The data set covers 13 point defects in crystals that contain niobium. For each of them the table gives the distance to the site's neighbours, change in volume per atom and gap between filled and empty levels, calculated with HSE06 in the unnamed code.

\begin{tabular}{lrrrrr}
\hline
crystal & crystal structure & defect & mean distance to neighbours (Å) & change in volume (\%) & gap between filled and empty levels (eV) \\
\hline
Ba3Nb2O8 & R-3m & 12.5\% S & 2.328 & 11.273 & 5.052 \\
NbAlO4 & C2/m & Se-doped, cell of 48 atoms & 2.277 & 3.120 & 3.638 \\
Sr2NbAlO6 & Fm-3m & S-doped, cell of 40 atoms & 2.266 & 4.267 & 3.998 \\
LiNbO3 & R3c & 25\% Cu & 2.379 & 1.743 & 2.721 \\
Ba2LaNbO6 & C2/m & S-doped, cell of 40 atoms & 2.495 & 2.896 & 4.195 \\
ScNbO4 & P2/c & 25\% V & 1.905 & -2.160 & 4.078 \\
NbInO4 & P2/c & Zn-doped, cell of 24 atoms & 2.130 & -0.731 & 0.312 \\
LiNbO2 & P6\_3/mmc & 25\% Se & 2.610 & 19.991 & 1.419 \\
HfNb3O6 & R-3 & Se-doped, cell of 40 atoms & 2.538 & 2.497 & 1.857 \\
Ca2Nb2O7 & Fd-3m & Bi-doped, cell of 44 atoms & 2.265 & 0.569 & 0.000 \\
Nb2O5 & C2/c & 8.33\% V & 1.926 & -1.061 & 3.776 \\
KNbO3 & Amm2 & Na-doped, cell of 30 atoms & 2.836 & -0.812 & 3.611 \\
Mg3Nb6O11 & P-3m1 & P-doped, cell of 40 atoms & 2.418 & 2.977 & 0.000 \\
\hline
\end{tabular}

The gap between filled and empty levels hardly differs between Se-doped NbAlO4 and Na-doped KNbO3, at 3.638 eV and 3.611 eV, yet the distance to the site's neighbours is 2.277 Å for Se-doped NbAlO4 and 2.836 Å for Na-doped KNbO3. The gap between filled and empty levels and the distance to the site's neighbours appear unrelated in this set of crystals.